The table gives change in volume per atom and distance to the site's neighbours for 14 point defects in crystals that contain carbon, calculated with PET-OMat-S in UPET 0.3.1.

| crystal | crystal structure | defect | change in volume (%) | mean distance to neighbours (Å) |
|---|---|---|---|---|
| Si4SnC5 | P3m1 | 5% B | 1.2 | 1.97 |
| TaNbC | P3m1 | 25% V | −2.6 | 2.10 |
| Ta2Nb2C3 | R3m | Mo-doped, cell of 28 atoms | −0.8 | 2.11 |
| HfSiC2 | P3m1 | Ga-doped, cell of 32 atoms | 1.0 | 2.12 |
| Si6GeC5 | Cm | S-doped, cell of 36 atoms | 3.5 | 2.16 |
| Ta2NbC3 | Immm | 25% Mn | −2.6 | 2.18 |
| SnC | R3m | 5% B | 0.9 | 2.21 |
| TiTaCN | R3m | Nb-doped, cell of 28 atoms | 0.1 | 2.23 |
| ZrC | rock salt | Ti-doped, cell of 32 atoms | −1.2 | 2.30 |
| Ti2C | Fd-3m | 25% S | 6.5 | 2.32 |
| TiNb5C3N3 | Cm | 16.7% O | 0.2 | 2.35 |
| ZrHfC2 | P4/mmm | 25% O | −1.6 | 2.35 |
| Hf2Ta3NbC6 | P2/m | Pb-doped, cell of 24 atoms | 3.3 | 2.39 |
| Zr5Sn2C3 | R-3m | S-doped, cell of 30 atoms | 2.0 | 2.51 |

The change in volume per atom and the distance to the site's neighbours appear unrelated across this table.